## Table of distance to the site's neighbours and substitution energy for lead-doped crystals

Using UPET 0.3.1 with PET-OMat-S, distance to the site's neighbours and substitution energy were calculated for 13 lead-doped crystals. The table gives the results.

| crystal | crystal structure | defect | mean distance to neighbours (Å) | substitution energy (eV) |
|---|---|---|---|---|
| Na3Sb | P6_3/mmc | Pb-doped, cell of 24 atoms | 3.4526 | 0.9 |
| ZrTe | NiAs type | Pb-doped, cell of 36 atoms | 3.0967 | 2.2 |
| Ti2Br3Cl3 | – | Pb-doped, sheet, cell of 32 atoms | 2.9213 | 1.5 |
| Al3Ru2 | I4/mmm | Pb-doped, cell of 25 atoms | 2.8854 | 2.8 |
| MnPt3 | Cu3Au type | Pb-doped, cell of 32 atoms | 2.8732 | 1.4 |
| In2AsP | R3m | Pb-doped, cell of 28 atoms | 2.7436 | 1.0 |
| GaIn3P4 | Amm2 | Pb-doped, −0.75% biaxial strain in the (001) plane, cell of 32 atoms | 2.6805 | 1.6 |
| BaF2 | fluorite | Pb-doped, cell of 24 atoms | 2.6458 | 4.5 |
| Lu2O3 | P-3m1 | Pb-doped, −1.5% biaxial strain in the (0001) plane, cell of 30 atoms | 2.4736 | 7.5 |
| Sc3In2N5 | C2/m | Pb-doped, cell of 30 atoms | 2.4082 | 2.2 |
| Al2GaInN4 | P-42m | Pb-doped, cell of 32 atoms | 2.1786 | 2.3 |
| Al5GaN6 | P31m | Pb-doped, cell of 36 atoms | 2.1633 | 6.3 |
| SrTiO3 | I4/mcm | Pb-doped, cell of 40 atoms | 2.1311 | 7.9 |

Of all entries, Pb-doped SrTiO3 has the highest substitution energy (7.9 eV) and Pb-doped Na3Sb the lowest (0.9 eV). The distance to the site's neighbours mostly runs against the substitution energy here, with some exceptions.

Pb-doped ZrTe and Pb-doped In2AsP go against this: Pb-doped ZrTe has the higher substitution energy (2.2 eV against 1.0 eV), yet its distance to the site's neighbours is larger, 3.0967 Å against 2.7436 Å. Likewise for Pb-doped Al3Ru2 against Pb-doped GaIn3P4: the substitution energy of Pb-doped Al3Ru2 is higher, 2.8 eV against 1.6 eV, yet its distance to the site's neighbours is larger, 2.8854 Å against 2.6805 Å.

All defects here are neutral, and energies refer to atoms exchanged with the pure elements.